Crystals of space group Pccn that contain oxygen compared by minimum direct gap, density, lattice parameter b and mean nearest-neighbour distance

Below are the minimum direct gap, density, lattice parameter b and mean nearest-neighbour distance of 6 crystals of space group Pccn that contain oxygen. All values come from r2SCAN calculations run in VASP.

```
crystal  minimum direct gap (eV)  density (g/cm³)    b (Å)  mean nearest-neighbour distance (Å)
Bi2O3                       2.65              8.6  12.6486                               2.1277
Y2O3                        3.66              5.1  12.2433                               2.2069
SiO2                        6.34              2.4   8.0652                               1.6076
GeO2                        3.94              3.6   8.7724                               1.7274
SnO2                        1.20              4.6  10.0248                               1.9485
Sb2O3                       2.50              5.8  12.4089                               2.0038
```

Broadly speaking, the crystals whose density is higher are also the ones whose mean nearest-neighbour distance is larger. One exception is Bi2O3 compared with Y2O3: Bi2O3 has the higher density of the two (8.6 g/cm³ against 5.1 g/cm³), yet its mean nearest-neighbour distance is smaller (2.1277 Å against 2.2069 Å). We can follow one group of the periodic table in the series SiO2 1.6076 Å, GeO2 1.7274 Å, SnO2 1.9485 Å. With each step down, the mean nearest-neighbour distance rises.